A computational survey of Young's modulus and elastic constant C12 in crystals that contain zinc

Using VASP at the LDA level, I obtained the Young's modulus and elastic constant C12 for 15 crystals that contain zinc, as tabulated below.

| crystal | structure | Young's modulus (GPa) | C12 (GPa) |
|---|---|---|---|
| ScZnInO4 | R3m | 151 | 171 |
| Zn4WO7 | F-43m | 102 | 160 |
| MgZn2CdO4 | P4/mmm | 190 | 125 |
| ZnO | P4_2/mnm | 96 | 116 |
| VZn3 | Cu3Au type | 205 | 114 |
| TiZn3 | Cu3Au type | 142 | 110 |
| Zn2SeS | P4/mmm | 121 | 70 |
| Zn2CdS3 | P3m1 | 75 | 56 |
| Zn4Te3Se | P-43m | 69 | 47 |
| MgZn2Se3 | P3m1 | 63 | 46 |
| MgZnSe2 | R3m | 56 | 44 |
| Zn3Te2Se | P3m1 | 70 | 41 |
| Zn2CdTe3 | P3m1 | 56 | 36 |
| ZnCdTe2 | R3m | 51 | 35 |
| Na2Zn3Te4 | P-43m | 21 | 31 |

In terms of Young's modulus, VZn3 (205 GPa) and Na2Zn3Te4 (21 GPa) mark the two ends of the set. In general, the Young's modulus is higher where the elastic constant C12 is higher, although the trend is not strict.

An exception: Zn4WO7 has a higher elastic constant C12 than VZn3 (160 GPa against 114 GPa), yet its Young's modulus of 102 GPa is lower than the 205 GPa of VZn3. Likewise, the elastic constant C12 of ZnO (116 GPa) is higher than that of TiZn3 (110 GPa), while the Young's modulus of ZnO (96 GPa) is lower than that of TiZn3 (142 GPa). I find a similar elastic constant C12 for ZnO and VZn3, 116 GPa against 114 GPa, while the Young's modulus separates them clearly, 96 GPa against 205 GPa. I find a mean Young's modulus of 53 GPa for the 5 crystals that contain tellurium, and of 120 GPa for all others.